Results for films with (110) faces: ionisation energy, band gap and electron affinity

Below are 10 films with (110) faces, each with its ionisation energy, band gap and electron affinity as calculated with revTPSS in VASP. A relaxation with PBE precedes these calculations and supplies the crystal structures.

```
crystal         crystal structure                     film  ionisation energy (eV)  band gap (eV)  electron affinity (eV)
BaSrCl2F2(110)               Imma                    4.3 Å                   7.546          5.931                    1.62
MgCO3(110)                   Pnma                    4.7 Å                   6.768          4.369                    2.40
HfC(110)              zinc blende                    7.1 Å                   3.291          0.425                    2.87
SiGe(110)             zinc blende          7.9 Å, H-capped                   4.683          1.246                    3.44
YSc2In2N5(110)               I4mm                    4.7 Å                   3.699          0.259                    3.44
PbSe(110)               rock salt                    8.8 Å                   4.721          1.240                    3.48
BN(110)               zinc blende                    5.1 Å                   6.489          2.658                    3.83
YSc2AlN4(110)                   –  10 Å, Al at the surface                   4.606          0.436                    4.17
MgSnP2(110)                 I-42d                    6.3 Å                   5.387          0.698                    4.69
InN(110)              zinc blende                    8.9 Å                   5.171          0.456                    4.71
```

BaSrCl2F2(110) has the highest ionisation energy in the table, at 7.546 eV, and HfC(110) the lowest, at 3.291 eV. The table shows a tendency for the band gap to increase along with the ionisation energy. Counter to this tendency, the band gap of MgSnP2(110) (0.698 eV) is smaller than that of SiGe(110) (1.246 eV), even though the ionisation energy of MgSnP2(110) is higher (5.387 eV vs 4.683 eV).